Table of maximum instantaneous d-shell moment, Sommerfeld coefficient and quasiparticle mass enhancement for crystals that contain nickel

We calculated the maximum instantaneous d-shell moment, Sommerfeld coefficient and quasiparticle mass enhancement of 10 crystals that contain nickel with PBEsol+DMFT in w2dynamics 1.1.5 on the bands of Quantum ESPRESSO 7.5. The results are collected in the table below. Before these calculations, the structures had been relaxed with r2SCAN, which is a different method. The calculations assume a paramagnet at 600 K.

| crystal | structure | max. instantaneous moment of a d shell (μB) | Sommerfeld coefficient γ (mJ/(K²·mol of atoms)) | mass enhancement |
|---|---|---|---|---|
| AlNi4Ge3 | Im-3m | 0.9 | 1.07 | 1.15 |
| In6Ni | P4/mmm | 0.9 | 1.12 | 1.07 |
| Al2Ni | P2_1/m | 1.0 | 1.34 | 1.13 |
| InNiAuSn | P3m1 | 1.0 | 1.38 | 1.13 |
| NiSi | rock salt | 1.0 | 1.41 | 1.11 |
| TaNi | P4/nmm | 1.0 | 1.44 | 1.11 |
| NiBiO3 | cubic perovskite | 1.3 | 1.52 | 2.57 |
| Ba3Ni | Cmmm | 0.8 | 2.12 | 1.01 |
| NiRh2 | Immm | 1.3 | 5.43 | 1.45 |
| Co2Ni5Pt | I4/mmm | 1.8 | 25.05 | 3.00 |

- In general, the maximum instantaneous d-shell moment is larger where the quasiparticle mass enhancement is larger, although there are exceptions.
- AlNi4Ge3 and NiSi do not follow this tendency. AlNi4Ge3 has the larger quasiparticle mass enhancement (1.15 against 1.11), but its maximum instantaneous d-shell moment is smaller (0.9 μB against 1.0 μB).
- The quasiparticle mass enhancement is largest for Co2Ni5Pt, at 3.00, and smallest for Ba3Ni, at 1.01.